## Films with (11-20) faces compared by surface energy, density of states near the Fermi level and band gap

Calculations with PBEsol in VASP 6.6.1 supplied the surface energy, density of states near the Fermi level and band gap shown for the 14 films with (11-20) faces in this table.

| crystal | crystal structure | film | surface energy (J/m²) | DOS within 0.2 eV of the Fermi level (states/eV per atom) | band gap (eV) |
|---|---|---|---|---|---|
| Si9C(11-20) | R3m | 5.5 Å | 1.14 | 0.33 | 0.00 |
| InBSb2(11-20) | P3m1 | 6.1 Å | 0.11 | 0.20 | 0.00 |
| Al4CoRu(11-20) | R-3m | 4.0 Å | 1.64 | 0.55 | 0.00 |
| TiTaSi2(11-20) | P-6m2 | 8.7 Å | 2.12 | 0.66 | 0.00 |
| ZrWN2(11-20) | P-6m2 | 5.5 Å | 0.98 | 0.21 | 0.00 |
| Al3Cu4(11-20) | R-3m | 4.0 Å | 1.41 | 0.35 | 0.00 |
| PtRu(11-20) | WC type | 6.9 Å | 2.73 | 1.51 | 0.00 |
| ScInCu(11-20) | P6_3/mmc | 4.5 Å | 1.37 | 1.24 | 0.00 |
| ZrHf5(11-20) | P-6m2 | 4.7 Å | 1.97 | 1.19 | 0.00 |
| WMo6(11-20) | R-3 | 17.6 Å | 3.31 | 0.68 | 0.00 |
| MoP(11-20) | WC type | 9.6 Å | 2.72 | 0.89 | 0.00 |
| TaN(11-20) | WC type | 7.3 Å | 3.45 | 0.54 | 0.00 |
| SiGeC(11-20) | P3m1 | 4.9 Å | 1.31 | 0.46 | 0.00 |
| GaCuSO(11-20) | P3m1 | 5.2 Å | 0.23 | 0.19 | 0.00 |

At 3.45 J/m², the surface energy of TaN(11-20) is the highest listed, whereas that of InBSb2(11-20), at 0.11 J/m², is the lowest. On the whole, the density of states near the Fermi level follows the surface energy. Where the surface energy is higher, the density of states near the Fermi level is usually higher too. Not every pair follows it, however. For TaN(11-20) the surface energy is 3.45 J/m² and for ScInCu(11-20) it is 1.37 J/m², so TaN(11-20) has the higher surface energy, but its density of states near the Fermi level of 0.54 states/eV per atom is lower than the 1.24 states/eV per atom found for ScInCu(11-20).